Listed here are 9 crystals that contain zinc together with their volume per atom, Debye temperature and band gap. The values come from r2SCAN+D3(BJ) calculations run in GPAW 26.7.0. The mean atomic mass is not a result of the calculations. It follows directly from the formula.

| crystal | structure | volume per atom (Å³) | mean atomic mass (u) | elastic Debye temperature (K) | band gap (eV) |
|---|---|---|---|---|---|
| ZnSe | wurtzite | 22.2 | 72 | 280 | 2.034 |
| LiZnP | half-Heusler | 15.1 | 34 | 529 | 1.549 |
| Zn4TeSe2S | Pm | 22.7 | 72 | 282 | 1.351 |
| ZnS | zinc blende | 19.2 | 49 | 367 | 2.803 |
| ZnSe | rock salt | 18.4 | 72 | 328 | 0.000 |
| Zn4TeSe3 | Amm2 | 23.5 | 78 | 268 | 1.383 |
| ZnHgSe2 | P6_3mc | 25.5 | 106 | 190 | 0.344 |
| ZnSe | zinc blende | 22.2 | 72 | 284 | 1.971 |
| CdZnS2 | P-4m2 | 21.9 | 60 | 273 | 1.965 |

As a rule, the Debye temperature is lower where the volume per atom is larger, though the trend is not strict. One exception is Zn4TeSe2S. Its volume per atom of 22.7 Å³ is larger than the 21.9 Å³ of CdZnS2, but its Debye temperature, 282 K, is higher than that of CdZnS2, 273 K. The Debye temperature is highest for LiZnP and lowest for ZnHgSe2, with values of 529 K and 190 K.